Point defects in crystals that contain mercury and their calculated maximum shift of a host atom and defect formation energy

The maximum shift of a host atom and defect formation energy of the 8 point defects in crystals that contain mercury in the following table are calculated values, obtained with PET-OMAD-S as implemented in UPET.

| crystal | crystal structure | defect | max. shift of a host atom (Å) | defect formation energy (eV) |
|---|---|---|---|---|
| Zn3Hg2SeS4 | R3m | Zn-on-Hg antisite (next to 4 S), cell of 30 atoms | 0.191 | −1.35 |
| ZnHg2Te3 | C2 | Zn-on-Hg antisite, cell of 24 atoms | 0.216 | −0.22 |
| Zn7HgTe2S6 | P3m1 | Te-on-S antisite (site 2 of 6), cell of 48 atoms | 0.225 | 0.64 |
| HgZnTe2 | P-4m2 | Zn interstitial, cell of 33 atoms | 0.205 | 1.13 |
| HgCdTe2 | P-4m2 | Hg interstitial, cell of 33 atoms | 0.181 | 1.20 |
| CdHg5Te6 | P31m | Cd-on-Te antisite (site 2 of 3), cell of 36 atoms | 0.263 | 1.48 |
| Cd4HgS5 | R3m | S vacancy (site 3 of 5), cell of 29 atoms | 1.046 | 2.10 |
| HgS | wurtzite | Ar interstitial, cell of 37 atoms | 0.302 | 2.25 |

The defect formation energy is highest for the Ar interstitial in HgS, at 2.25 eV, and lowest for the Zn-on-Hg antisite in Zn3Hg2SeS4, at −1.35 eV. The defect formation energy and the maximum shift of a host atom tend to rise together: where the defect formation energy is higher, the maximum shift of a host atom is mostly larger too. The tendency does not hold for every pair. The Hg interstitial in HgCdTe2 has the higher defect formation energy (1.20 eV against −0.22 eV for the Zn-on-Hg antisite in ZnHg2Te3), yet its maximum shift of a host atom of 0.181 Å is smaller than that of the Zn-on-Hg antisite in ZnHg2Te3, at 0.216 Å. For the 4 crystals that contain zinc, the mean defect formation energy comes to 0.05 eV, and for the others to 1.76 eV.